Computed distance to the site's neighbours, maximum gap near the Fermi level and change in volume per atom of selected point defects in crystals that contain silicon

The table lists the distance to the site's neighbours, maximum gap near the Fermi level and change in volume per atom of 10 point defects in crystals that contain silicon, calculated with r2SCAN in VASP.

```json
[
  {"crystal": "Sr3SiO", "crystal structure": "Pnma", "defect": "12.5% P", "mean distance to neighbours (Å)": 2.8080, "max. gap near the Fermi level (eV)": 0.76, "change in volume (%)": 4.550},
  {"crystal": "Mg2Si", "crystal structure": "antifluorite", "defect": "Bi-doped, cell of 48 atoms", "mean distance to neighbours (Å)": 2.9355, "max. gap near the Fermi level (eV)": 0.33, "change in volume (%)": 1.501},
  {"crystal": "ZrSiC2", "crystal structure": "P3m1", "defect": "Hf-doped, cell of 32 atoms", "mean distance to neighbours (Å)": 2.1292, "max. gap near the Fermi level (eV)": 1.08, "change in volume (%)": -0.247},
  {"crystal": "SiC", "crystal structure": "wurtzite", "defect": "N-doped, cell of 36 atoms", "mean distance to neighbours (Å)": 1.9085, "max. gap near the Fermi level (eV)": 2.77, "change in volume (%)": -0.358},
  {"crystal": "Si7Sn", "crystal structure": "P-4m2", "defect": "7.14% Ga", "mean distance to neighbours (Å)": 2.4043, "max. gap near the Fermi level (eV)": 0.48, "change in volume (%)": 0.823},
  {"crystal": "SiGe5N8", "crystal structure": "R-3m", "defect": "Al-doped, cell of 28 atoms", "mean distance to neighbours (Å)": 1.8945, "max. gap near the Fermi level (eV)": 2.70, "change in volume (%)": 0.143},
  {"crystal": "SiGe2", "crystal structure": "I-4m2", "defect": "5% Sb", "mean distance to neighbours (Å)": 2.5942, "max. gap near the Fermi level (eV)": 0.73, "change in volume (%)": 1.841},
  {"crystal": "Si11Ge", "crystal structure": "Pmm2", "defect": "Mg-doped, cell of 24 atoms", "mean distance to neighbours (Å)": 2.7664, "max. gap near the Fermi level (eV)": 0.45, "change in volume (%)": 2.138},
  {"crystal": "KAlSiO4", "crystal structure": "P6_3", "defect": "12.5% N", "mean distance to neighbours (Å)": 1.7615, "max. gap near the Fermi level (eV)": 3.85, "change in volume (%)": 2.256},
  {"crystal": "SiGe", "crystal structure": "Cm", "defect": "P-doped, cell of 36 atoms", "mean distance to neighbours (Å)": 2.3909, "max. gap near the Fermi level (eV)": 0.62, "change in volume (%)": -0.468}
]
```

The distance to the site's neighbours ranges from 1.7615 Å for KAlSiO4 with 12.5% N to 2.9355 Å for Bi-doped Mg2Si. For the majority of entries, a larger maximum gap near the Fermi level is accompanied by a smaller distance to the site's neighbours. The tendency does not hold for Sr3SiO with 12.5% P relative to Si7Sn with 7.14% Ga: with 0.76 eV against 0.48 eV, Sr3SiO with 12.5% P has the larger maximum gap near the Fermi level, but its distance to the site's neighbours of 2.8080 Å is larger than that of Si7Sn with 7.14% Ga, 2.4043 Å.